Crystals that contain scandium: mean nearest-neighbour distance and density

We calculated the mean nearest-neighbour distance and density of 14 crystals that contain scandium with MACE-MPA-0, using MACE 0.3.16, and collected the results in the table below. Unlike the other columns, the mean atomic mass needs no calculation. The formula gives it.

```
crystal             mean nearest-neighbour distance (Å)  density (g/cm³)  mean atomic mass (u)
ScZr3 (Cu3Au type)                                3.199              5.7                  79.7
ScNb (P-6m2)                                      2.953              5.4                  68.9
LiScPb2O6 (P-31m)                                 2.104              7.1                  56.2
ScHf2NbO8 (Cmm2)                                  2.039              6.9                  51.9
Sc2GaInN4 (I-4m2)                                 2.183              6.0                  41.3
Sc2CuAgO4 (P2/m)                                  2.003              4.9                  40.7
YScN2 (C2/m)                                      2.308              5.1                  40.5
Sc3Ga2InN6 (Cm)                                   2.187              5.9                  39.4
YScGa2O6 (R3)                                     2.033              5.3                  36.9
Sc3AlInN5 (R3m)                                   2.218              5.1                  34.7
Sc3InO6 (Pc)                                      2.094              4.8                  34.6
Sc5Ga2N7 (R-3m)                                   2.208              5.0                  33.0
CaSc2ZrO6 (R32)                                   2.051              4.2                  31.7
ScAl6GaN8 (F-43m)                                 1.925              3.6                  24.3
```

On the whole, the mean atomic mass and the density rise together, though not in every case. ScZr3 and ScHf2NbO8 run the other way. The mean atomic mass of ScZr3, at 79.7 u, is higher than the 51.9 u of ScHf2NbO8, yet the density of ScZr3 is lower, at 5.7 g/cm³ against 6.9 g/cm³.

Why is ScZr3 less dense than ScHf2NbO8 when its atoms are heavier? Each atom in ScZr3 occupies 23.14 Å³, against 12.53 Å³ in ScHf2NbO8, and that outweighs the extra mass. The density is highest for LiScPb2O6 (7.1 g/cm³) and lowest for ScAl6GaN8 (3.6 g/cm³).